The electron affinity, ionisation energy and minimum direct gap below were calculated for 8 films with (11-20) faces with rVV10, using Quantum ESPRESSO. Structures were relaxed beforehand with PBEsol.

```
crystal          crystal structure    film  electron affinity (eV)  ionisation energy (eV)  minimum direct gap (eV)
B2PN(11-20)                    R3m   8.7 Å                     4.7                   4.962                      1.0
Cd2SeS(11-20)                 P3m1   8.4 Å                     4.4                   6.041                      1.6
HgCdTe2(11-20)                 R3m   9.2 Å                     4.2                   5.085                      0.8
Ga2SbAs(11-20)                 R3m   8.3 Å                     4.1                   4.827                      0.8
SnPbSeS(11-20)                 R3m   6.3 Å                     4.1                   4.380                      0.6
Al2CS(11-20)                   R3m   6.9 Å                     3.8                   4.975                      1.2
MgSe(11-20)               wurtzite  10.5 Å                     3.6                   6.326                      2.7
LiCuBrCl(11-20)               P3m1  15.5 Å                     3.3                   5.132                      1.8
```

The minimum direct gap is largest for MgSe(11-20), at 2.7 eV, and smallest for SnPbSeS(11-20), at 0.6 eV. By and large, the crystals with the larger minimum direct gap are also those with the higher ionisation energy. B2PN(11-20) and HgCdTe2(11-20) break the pattern. The minimum direct gap of B2PN(11-20) is larger (1.0 eV against 0.8 eV), but its ionisation energy is lower (4.962 eV against 5.085 eV).